## Computed density of states near the Fermi level and substitution energy for a set of point defects in crystals that contain germanium

The following data cover 10 point defects in crystals that contain germanium. For each crystal they give the density of states near the Fermi level and substitution energy, calculated with r2SCAN in GPAW 26.7.0.

| crystal | crystal structure | defect | DOS within 0.4 eV of the Fermi level (states/eV per atom) | substitution energy (eV) |
|---|---|---|---|---|
| Si2GeC | Pmm2 | Ga-doped, cell of 32 atoms | 0.184 | 0.37 |
| Si3Ge3C2 | P3m1 | Al-doped, cell of 32 atoms | 0.129 | 0.46 |
| Si4GeC3 | Amm2 | As-doped, cell of 32 atoms | 0.097 | -0.71 |
| Ge | diamond | Sn-doped, cell of 32 atoms | 0.018 | 0.25 |
| Ti4Co7Ge6 | Im-3m | Sn-doped, cell of 34 atoms | 0.747 | 1.22 |
| PdIrGe | P4/nmm | Ga-doped, cell of 24 atoms | 0.623 | 0.17 |
| Ti4Si3Ge | Fmmm | Al-doped, cell of 32 atoms | 0.550 | -0.13 |
| Si4Ge3SnC2 | Cm | Sb-doped, cell of 30 atoms | 0.084 | 0.95 |
| SrPd2Ge2 | I4/mmm | As-doped, cell of 25 atoms | 0.506 | -0.34 |
| Si4GeC | P3m1 | P-doped, cell of 24 atoms | 0.136 | 1.19 |

No systematic trend links the density of states near the Fermi level to the substitution energy in this set. Across the table, the density of states near the Fermi level is highest for Sn-doped Ti4Co7Ge6 and lowest for Sn-doped Ge. The two values are 0.747 states/eV per atom and 0.018 states/eV per atom. The defects are neutral. Their energies refer to atoms exchanged with the pure elements.